Effective electron mass, elastic constant C12 and elastic constant C11 across crystals that contain barium

This table lists the effective electron mass, elastic constant C12 and elastic constant C11 of 6 crystals that contain barium. We calculate all values with AM05 in SIESTA 5.4.2.

| crystal | electron mass (mₑ) | C12 (GPa) | C11 (GPa) |
|---|---|---|---|
| KBaI2Br (P4/mmm) | 0.4 | 3.78 | 33.0 |
| BaClF (P4/nmm) | 0.6 | 26.67 | 78.8 |
| BaTiO3 (R3m) | 1.1 | 71.32 | 267.0 |
| Ba2TaAlO6 (Fm-3m) | 0.8 | 118.54 | 278.4 |
| Ba2ZrSnO6 (P4/mmm) | 0.4 | 73.30 | 286.6 |
| Ba2ScTaO6 (P4/mmm) | 0.4 | 87.94 | 333.0 |

Ba2TaAlO6 has the highest elastic constant C12 in the table, at 118.54 GPa, and KBaI2Br has the lowest, at 3.78 GPa. The data show a tendency for the elastic constant C11 to follow the elastic constant C12, so crystals with a higher elastic constant C12 mostly show a higher elastic constant C11. Ba2TaAlO6 breaks the pattern relative to Ba2ZrSnO6. Its elastic constant C12 is higher (118.54 GPa against 73.30 GPa), while its elastic constant C11 is lower (278.4 GPa against 286.6 GPa).